# Crystals of space group R3m: Fermi velocities

Using optB88-vdW in VASP 6.6.1, Fermi velocities were calculated for 8 crystals of space group R3m, and the table gives the results. All structures come from an earlier relaxation with PBE+D3(BJ), a different method. Unlike the other columns, the mean atomic mass comes from the formula, not from the calculations.

\begin{tabular}{lrr}
\hline
crystal & mean atomic mass (u) & mean Fermi velocity (×10⁵ m/s) \\
\hline
YZrCl2 & 63 & 0.95 \\
GaAuSeS & 94 & 3.42 \\
TiSeS & 53 & 1.92 \\
AuBiSeS & 129 & 4.11 \\
AuSbSeS & 107 & 4.07 \\
TaTeSe & 129 & 2.69 \\
ReSeS & 99 & 3.38 \\
NbSeS & 68 & 2.26 \\
\hline
\end{tabular}

In most cases, the Fermi velocity is higher where the mean atomic mass is higher. TaTeSe runs against this: its mean atomic mass is higher than that of GaAuSeS (129 u against 94 u), yet its Fermi velocity, 2.69 ×10⁵ m/s, is lower than the 3.42 ×10⁵ m/s of GaAuSeS. The Fermi velocity is highest for AuBiSeS (4.11 ×10⁵ m/s) and lowest for YZrCl2 (0.95 ×10⁵ m/s). Taking the 3 crystals that contain gold as one group, their mean Fermi velocity is 3.87 ×10⁵ m/s, against 2.24 ×10⁵ m/s for the rest.